Here we collect the mean nearest-neighbour distance and Fermi velocity of 6 crystals that contain platinum. The values come from calculations with optB88-vdW, run in VASP.

| crystal | structure | mean nearest-neighbour distance (Å) | mean Fermi velocity (×10⁵ m/s) |
|---|---|---|---|
| NiPtMo2 | P2/m | 2.670 | 4.4 |
| NiPdPt2 | Pmmm | 2.692 | 2.6 |
| ZnPtSn2 | P-3m1 | 2.706 | 8.3 |
| NiPt3 | Cu3Au type | 2.747 | 2.8 |
| Pt2Rh | I4/mmm | 2.752 | 3.4 |
| AlPt3 | Cu3Au type | 2.777 | 3.8 |

The smallest mean nearest-neighbour distance belongs to NiPtMo2 (2.670 Å). The largest belongs to AlPt3 (2.777 Å). The mean nearest-neighbour distance and the Fermi velocity show no clear relation in this table.